Maximum shift of a host atom, defect formation energy and outward shift of the neighbours of point defects in crystals that contain niobium

Values of maximum shift of a host atom, defect formation energy and outward shift of the neighbours for 11 point defects in crystals that contain niobium are given below. They were computed with UPET 0.3.1 using PET-MAD-S 1.6.

```
crystal     crystal structure                                             defect  max. shift of a host atom (Å)  defect formation energy (eV)  mean outward shift of neighbours (Å)
TiTaNbN3                 Pmm2                Ta-on-Ti antisite, cell of 24 atoms                           0.02                          0.80                                −0.001
NbAlRu2               Heusler                       Ru vacancy, cell of 31 atoms                           0.08                          2.21                                −0.054
Nb7MoN8                  Pmm2         Nb vacancy (site 2 of 5), cell of 31 atoms                           0.08                          1.89                                 0.075
TiNb2AlC2                P3m1  Al-on-Ti antisite (6-fold site), cell of 48 atoms                           0.02                          2.96                                −0.019
ZrTa2Nb3N6                 Cm  Zr-on-Ta antisite (site 1 of 2), cell of 36 atoms                           0.06                         −1.32                                 0.050
Ta3NbC4                  Pmmm  Nb-on-Ta antisite (site 1 of 2), cell of 32 atoms                           0.02                          0.03                                 0.022
ZrNbF6                  Fm-3m                       Nb vacancy, cell of 31 atoms                           0.14                         −1.67                                 0.138
TaNbO5                   Pmm2                Nb-on-Ta antisite, cell of 28 atoms                           0.03                          0.74                                 0.003
TaNbN2                  P-6m2                       Ta vacancy, cell of 35 atoms                           0.13                          0.95                                 0.117
TaNb3C4                 Pm-3m                       Nb vacancy, cell of 31 atoms                           0.05                          4.01                                −0.024
TaNb2VC3                  R3m         Nb vacancy (3-fold site), cell of 27 atoms                           0.11                          4.03                                −0.034
```

The highest defect formation energy in the table is that of the Nb vacancy in TaNb2VC3 (4.03 eV), the lowest that of the Nb vacancy in ZrNbF6 (−1.67 eV). In most cases, the higher the defect formation energy, the smaller the outward shift of the neighbours. The tendency does not hold for the Nb vacancy in Nb7MoN8 compared with the Nb-on-Ta antisite in TaNbO5. Although the Nb vacancy in Nb7MoN8 has the higher defect formation energy (1.89 eV, against 0.74 eV for the Nb-on-Ta antisite in TaNbO5), its outward shift of the neighbours of 0.075 Å is larger than the 0.003 Å of the Nb-on-Ta antisite in TaNbO5. Another case: the Ta vacancy in TaNbN2 has a higher defect formation energy than the Nb-on-Ta antisite in Ta3NbC4 (0.95 eV vs. 0.03 eV), while the outward shift of the neighbours of the Ta vacancy in TaNbN2 (0.117 Å) is larger than that of the Nb-on-Ta antisite in Ta3NbC4 (0.022 Å). The 4 crystals that contain carbon have a mean defect formation energy of 2.76 eV. For the others, the mean is 0.51 eV. All defects are neutral, and defect energies are given relative to the pure elements as the source and sink of atoms.